## Point defects in crystals that contain nitrogen: calculated density of states near the Fermi level and substitution energy

The following table gives calculated density of states near the Fermi level and substitution energy for 10 point defects in crystals that contain nitrogen. The calculations used PBEsol and were carried out in Quantum ESPRESSO.

```
crystal	crystal structure	defect	DOS within 0.4 eV of the Fermi level (states/eV per atom)	substitution energy (eV)
CrN	rock salt	Zr-doped, cell of 32 atoms	0.91	-2.66
Zr3CN	R3c	O-doped, cell of 30 atoms	0.59	-1.90
Ti2InN	P6_3/mmc	Zn-doped, cell of 32 atoms	0.49	0.09
WMo3N4	P-6m2	P-doped, cell of 32 atoms	0.42	2.18
TaNbCN	P3m1	P-doped, cell of 36 atoms	0.38	2.17
HfTi3N4	R-3m	C-doped, cell of 32 atoms	0.37	1.81
TiW3C2N2	P3m1	P-doped, cell of 32 atoms	0.36	2.04
Nb3CN2	P-6m2	W-doped, cell of 24 atoms	0.34	0.49
ScTiN2	P4/mmm	Pb-doped, cell of 32 atoms	0.32	8.90
ZrHf5N6	P2/m	As-doped, cell of 24 atoms	0.30	5.22
```

In most rows, a higher substitution energy is paired with a lower density of states near the Fermi level. Treat this as a tendency, not a rule. A counterexample: P-doped WMo3N4 (substitution energy 2.18 eV, density of states near the Fermi level 0.42 states/eV per atom) and W-doped Nb3CN2 (substitution energy 0.49 eV, density of states near the Fermi level 0.34 states/eV per atom). The substitution energy of P-doped WMo3N4 is higher, yet its density of states near the Fermi level is higher. The highest density of states near the Fermi level in the table belongs to Zr-doped CrN, and the lowest density of states near the Fermi level belongs to As-doped ZrHf5N6.

Each defect is taken as neutral, and its energy is given for exchange of atoms with the pure elements.